**Crystals of space group Pm: maximum zone-centre phonon frequency without LO shift and minimum direct gap**

Listed here are 10 crystals of space group Pm, each with its maximum zone-centre phonon frequency without LO shift and minimum direct gap as calculated in the unnamed code at the PBEsol level.

| crystal | max. phonon at Γ, no LO shift (cm⁻¹) | minimum direct gap (eV) |
|---|---|---|
| LaLuY2O6 | 576 | 4.037 |
| ZrTi3O8 | 986 | 3.192 |
| HfSi4GeN8 | 1060 | 2.887 |
| TaSbO5 | 870 | 2.064 |
| Al5In3N8 | 773 | 1.594 |
| ZrSi2GeO8 | 876 | 1.544 |
| Ga7BP8 | 634 | 0.918 |
| Si3Ge | 494 | 0.522 |
| Al3Ga2InSb6 | 319 | 0.467 |
| Zn3CdSO3 | 531 | 0.196 |

The maximum zone-centre phonon frequency without LO shift ranges from 319 cm⁻¹ for Al3Ga2InSb6 up to 1060 cm⁻¹ for HfSi4GeN8. Sorting the table by minimum direct gap shows the maximum zone-centre phonon frequency without LO shift mostly rising with it, so crystals with a larger minimum direct gap usually have a higher maximum zone-centre phonon frequency without LO shift. One exception to this is LaLuY2O6, which has a larger minimum direct gap than ZrSi2GeO8 (4.037 eV against 1.544 eV), yet its maximum zone-centre phonon frequency without LO shift of 576 cm⁻¹ is lower than the 876 cm⁻¹ of ZrSi2GeO8.